### Crystals of space group R-3m: calculated density and formation energy

Here we compare 12 crystals of space group R-3m in terms of their density and formation energy. The values were computed with MACE-MPA-0, using MACE 0.3.16.

```
crystal	density (g/cm³)	formation energy (eV/atom)
RhRu3	11.98	0.095
Co2RhIr	13.21	0.071
LuY	7.11	0.045
Nb2NiRuSi2	6.96	-0.137
Al2FeCo4W	9.07	-0.264
CaAg4Sb2	7.44	-0.277
CoCuS2	4.84	-0.291
MgCr4Te8	5.82	-0.296
CdPbTe2	7.49	-0.372
ZrVC2	6.30	-0.582
Sc2Ni3S2	5.18	-0.750
KNdO2	4.87	-2.746
```

As a rule, crystals with a higher density also tend to have a higher formation energy, though the tendency is not strict. Compare CdPbTe2 with Nb2NiRuSi2. Although CdPbTe2 has the higher density (7.49 g/cm³ versus 6.96 g/cm³), its formation energy of −0.372 eV/atom is lower than that of Nb2NiRuSi2, which is −0.137 eV/atom. It is instructive to look at CoCuS2 and KNdO2. Their density hardly differs (4.84 g/cm³, 4.87 g/cm³), but the formation energy of CoCuS2 is −0.291 eV/atom and that of KNdO2 is −2.746 eV/atom.